The following values of band gap and electron affinity were calculated for 7 films that contain oxygen with PBEsol, using Quantum ESPRESSO. The crystal structures had been relaxed beforehand with r2SCAN.

| crystal | crystal structure | film | band gap (eV) | electron affinity (eV) |
|---|---|---|---|---|
| Li2O(111) | antifluorite | 5.3 Å | 2.897 | 1.011 |
| NaCNO(11-20) | R3m | 6.9 Å | 4.600 | 1.660 |
| Al2O3(100) | C2/m | 11.6 Å | 4.446 | 2.478 |
| NaNO2(110) | Imm2 | 15.2 Å | 2.341 | 3.329 |
| TiO2(010) | Pbcn | 11.2 Å | 2.624 | 4.491 |
| SiO2(110) | C222_1 | 13.2 Å | 1.791 | 4.537 |
| HfSiO4(010) | Cmmm | 13.1 Å | 1.699 | 5.490 |

Where the band gap is larger, the electron affinity is usually smaller. The tendency does not hold for NaCNO(11-20) and Li2O(111). The band gap of NaCNO(11-20) is larger, 4.600 eV against 2.897 eV, but its electron affinity, 1.660 eV, is larger than that of Li2O(111), 1.011 eV.